PET-OMAD-S calculations performed in UPET provide the substitution energy and change in volume per atom of the 12 point defects in crystals that contain titanium collected here.

| crystal | crystal structure | defect | substitution energy (eV) | change in volume (%) |
|---|---|---|---|---|
| Ti3Al8Mo | Imm2 | Zn-doped, cell of 24 atoms | 0.119 | -0.5 |
| Ti2Ag | I4/mmm | Au-doped, cell of 27 atoms | -0.906 | -0.2 |
| TiWCS | P-6m2 | Ta-doped, cell of 32 atoms | -1.536 | 0.3 |
| ZrTiVN3 | P3m1 | C-doped, cell of 24 atoms | 1.280 | 0.5 |
| TiSi2 | Cmcm | Ta-doped, cell of 30 atoms | 0.686 | 0.5 |
| Ti2AlN | P6_3/mmc | In-doped, cell of 32 atoms | 0.373 | 1.1 |
| TiTaC2 | P4/mmm | Zr-doped, cell of 32 atoms | -0.126 | 1.1 |
| ZrTiC2 | R-3m | Sc-doped, cell of 28 atoms | 1.123 | 1.5 |
| Ti4Si5Ge3 | C2 | Sb-doped, cell of 36 atoms | 0.741 | 1.5 |
| HfTiGa4 | I-4m2 | In-doped, cell of 24 atoms | 0.701 | 1.8 |
| ZrTi2N3 | I4/mmm | Sn-doped, cell of 30 atoms | 6.047 | 2.2 |
| Ti3Co3SiGe2 | P-6 | Pb-doped, cell of 27 atoms | 2.398 | 3.1 |

Pb-doped Ti3Co3SiGe2 and Zn-doped Ti3Al8Mo mark the two ends of the change in volume per atom range, at 3.1 % and -0.5 % respectively. Substitution energy and change in volume per atom are positively correlated in this set: crystals whose substitution energy is higher mostly have a larger change in volume per atom. Compared with In-doped HfTiGa4, C-doped ZrTiVN3 combines a higher substitution energy (1.280 eV versus 0.701 eV) with a smaller change in volume per atom (0.5 % versus 1.8 %), contrary to the tendency stated above. All defects considered are neutral. Their energies are given for exchange of atoms with the pure elements.